The table below lists the formation energy and mean nearest-neighbour distance of 14 crystals of space group R3m that contain arsenic, calculated at the PET-OMAD-S level with UPET. The mean atomic mass is not a calculated result: it follows directly from the chemical formula.

| crystal | mean atomic mass (u) | formation energy (eV/atom) | mean nearest-neighbour distance (Å) |
|---|---|---|---|
| Ga2In2AsN3 | 60.8 | −0.11 | 2.0617 |
| CuSiAsS | 49.7 | −0.30 | 2.2142 |
| Al5As2P2N | 36.1 | −0.47 | 2.2467 |
| Ga8SbAs2P5 | 61.5 | −0.32 | 2.3808 |
| GaAuAsP | 93.1 | −0.04 | 2.3860 |
| ZnAl4As4S | 50.5 | −0.50 | 2.4012 |
| MgReAs2 | 90.1 | 0.37 | 2.4207 |
| In8As4P3N | 82.8 | −0.11 | 2.4544 |
| Al3GaSbAs3 | 62.1 | −0.31 | 2.4933 |
| Ga7Sb4As3 | 85.7 | −0.18 | 2.5227 |
| AlGaBiAs | 95.2 | −0.05 | 2.5404 |
| CdSnAs2 | 95.2 | −0.04 | 2.6017 |
| In7SbAs6 | 98.2 | −0.17 | 2.6475 |
| GaIn4Sb4As | 109.1 | −0.09 | 2.7151 |

There is a general tendency for the formation energy to be higher where the mean atomic mass is higher. Compare In7SbAs6 with MgReAs2: mean atomic mass 98.2 u against 90.1 u, formation energy −0.17 eV/atom against 0.37 eV/atom. Here the higher mean atomic mass comes with a lower formation energy, contrary to the tendency. Splitting the table, the 4 crystals that contain aluminium give a mean formation energy of −0.33 eV/atom and the others −0.10 eV/atom. The highest formation energy belongs to MgReAs2 (0.37 eV/atom) and the lowest to ZnAl4As4S (−0.50 eV/atom).